The following values of transverse speed of sound, formation energy and elastic constant C11 were computed for 11 crystals of space group R-3m. All calculations were performed with MACE-MPA-0 in MACE.

| crystal | transverse speed of sound (km/s) | formation energy (eV/atom) | C11 (GPa) |
|---|---|---|---|
| Sc3Zn2InO8 | 3.643 | -2.6985 | 251.63 |
| Sc2AsSe | 3.227 | -1.5409 | 137.49 |
| Y3AlN4 | 3.901 | -1.4654 | 299.49 |
| Lu2BiP | 1.967 | -1.1433 | 107.45 |
| Hf3Ge3N8 | 3.584 | -0.7605 | 391.25 |
| Al4NiRu | 3.005 | -0.3959 | 164.88 |
| Hf4WSi5 | 2.202 | -0.3634 | 169.98 |
| MnCdTe2 | 1.686 | -0.2258 | 70.09 |
| NiAgPt2 | 2.012 | -0.0326 | 314.18 |
| LaSm | 1.688 | 0.0046 | 58.97 |
| Fe4Pd | 2.711 | 0.0628 | 273.93 |

Of the crystals listed, Fe4Pd has the highest formation energy (0.0628 eV/atom), while Sc3Zn2InO8 has the lowest formation energy (-2.6985 eV/atom). Crystals with a higher transverse speed of sound are generally found to have a lower formation energy, although the trend is not followed in every case. The trend does not hold for Fe4Pd and Lu2BiP: although Fe4Pd has the higher transverse speed of sound of the two (2.711 km/s against 1.967 km/s), its formation energy of 0.0628 eV/atom is higher than the -1.1433 eV/atom of Lu2BiP. With transverse speed of sound values of 3.643 km/s and 3.584 km/s, Sc3Zn2InO8 and Hf3Ge3N8 are nearly matched, but the formation energy of Sc3Zn2InO8 (-2.6985 eV/atom) differs clearly from that of Hf3Ge3N8 (-0.7605 eV/atom).